Computed minimum direct gap, elastic constant C13 and elastic constant C12 of crystals that contain indium

The table below lists the minimum direct gap, elastic constant C13 and elastic constant C12 of 11 crystals that contain indium. All values were calculated with PBE in the unnamed code.

```
crystal,structure,minimum direct gap (eV),C13 (GPa),C12 (GPa)
ScAlIn2N4,P-42m,1.5,119,119
MgAlInO4,R3m,2.7,106,119
Al3InO6,R3,3.6,100,151
InBO3,R-3c,3.0,99,123
ScInCu2O4,P-3m1,1.0,95,68
Al3GaIn2N6,P3m1,1.0,88,103
InAgS2,I-42d,0.3,46,46
AlGaIn2S6,R3,0.9,46,68
Al2GaIn2P5,R3m,1.0,37,44
Al2In3P5,R3m,1.2,36,43
InAlSb2,R3m,0.2,22,27
```

I found that a higher elastic constant C12 usually went together with a larger minimum direct gap. An exception to this was AlGaIn2S6: its elastic constant C12 (68 GPa) was higher than that of Al2In3P5 (43 GPa), but its minimum direct gap (0.9 eV) was smaller than that of Al2In3P5 (1.2 eV).